## Calculated substitution energy and change in volume per atom for a set of point defects in crystals that contain indium

Gathered in the table are 8 point defects in crystals that contain indium, together with their substitution energy and change in volume per atom as calculated with UPET 0.3.1 using PET-OMAD-S.

```
crystal       crystal structure                                                             defect  substitution energy (eV)  change in volume (%)
In2O3                      R-3c                                         Pb-doped, cell of 30 atoms                       2.2                 1.710
AlGaIn2SbAs3               Pmm2                                         Pb-doped, cell of 32 atoms                       1.0                 0.871
Ga2InN3                   I-4m2  Ge-doped, +2% biaxial strain in the (001) plane, cell of 30 atoms                       0.5                 0.083
InCuSe2                   I-42d                                         Au-doped, cell of 32 atoms                       0.7                 1.503
In4CuAg                    I422                                         Cd-doped, cell of 24 atoms                       0.4                 1.562
InP                 zinc blende                                          S-doped, cell of 32 atoms                      −0.6                 0.323
InCuTe2                   I-42d                                         Ga-doped, cell of 32 atoms                       0.0                −1.220
InSb                       Cmcm                                          S-doped, cell of 24 atoms                      −0.7                −0.708
```

The largest change in volume per atom in the set belongs to Pb-doped In2O3 (1.710 %), and the smallest to Ga-doped InCuTe2 (−1.220 %). The data suggest that the substitution energy is generally higher in crystals whose change in volume per atom is larger. A counterexample is provided by Cd-doped In4CuAg, whose change in volume per atom is larger than that of Pb-doped AlGaIn2SbAs3 (1.562 % against 0.871 %) while its substitution energy is lower (0.4 eV against 1.0 eV).

Only neutral defects are considered, and their energies are stated for atoms exchanged with the pure elements.